This section turns to 11 crystals that contain tin, whose density of states near the Fermi level and shear modulus were computed with LDA as implemented in CP2K 2026.2 and are listed in the table that follows.

| crystal | structure | DOS within 0.2 eV of the Fermi level (states/eV per atom) | shear modulus (GPa) |
|---|---|---|---|
| Sn2TeSeS2 | P3m1 | 0.2 | 16 |
| TiSnSe4 | P2/m | 0.3 | 19 |
| TiSnSe4 | P-3m1 | 0.2 | 22 |
| GeSn | rock salt | 0.5 | 23 |
| GeSn6C | Pm | 0.2 | 26 |
| La3Sn | Cu3Au type | 1.2 | 26 |
| Sn2NClF4 | Pmmm | 0.6 | 31 |
| ZnNiSn2 | P-3m1 | 0.4 | 42 |
| Si4GeSn3 | P2 | 0.0 | 44 |
| GeSn2C | P-4m2 | 0.1 | 50 |
| Si3Sn | R-3m | 0.5 | 51 |

Of all the crystals listed, La3Sn shows the highest density of states near the Fermi level (1.2 states/eV per atom), while the lowest density of states near the Fermi level belongs to Si4GeSn3 (0.0 states/eV per atom). No clear relation between the shear modulus and the density of states near the Fermi level emerges from these results. Averaging the density of states near the Fermi level separately gives 0.2 states/eV per atom for the 4 crystals that contain germanium and 0.5 states/eV per atom for the rest of the table.